Here is what I got for 8 crystals of the NiAs type that contain arsenic. The table lists their lattice parameter c, formation energy, volume per atom and Fermi velocity, all calculated with PBE in VASP.

```
crystal   c (Å)  formation energy (eV/atom)  volume per atom (Å³)  mean Fermi velocity (×10⁵ m/s)
BAs      5.4646                       0.978                12.581                          11.090
MoAs     6.7587                      -0.189                16.377                           5.035
CoAs     5.0240                      -0.265                13.777                           4.491
ZrAs     6.6616                      -1.096                21.045                           4.164
TaAs     7.0797                      -0.448                17.545                           3.484
MnAs     5.5045                      -0.248                16.034                           3.479
FeAs     4.8933                      -0.133                14.135                           3.062
VAs      6.5569                      -0.461                15.262                           2.064
```

Crystals with a larger lattice parameter c mostly have a larger volume per atom as well, though not in every case. One case that doesn't fit is BAs compared with FeAs. The lattice parameter c of BAs is 5.4646 Å and that of FeAs is 4.8933 Å, but the volume per atom of BAs (12.581 Å³) is smaller than the 14.135 Å³ of FeAs.

The volume per atom ranges from 12.581 Å³ for BAs up to 21.045 Å³ for ZrAs. BAs and MnAs have nearly the same lattice parameter c (5.4646 Å and 5.5045 Å), but their volume per atom differs clearly: 12.581 Å³ against 16.034 Å³.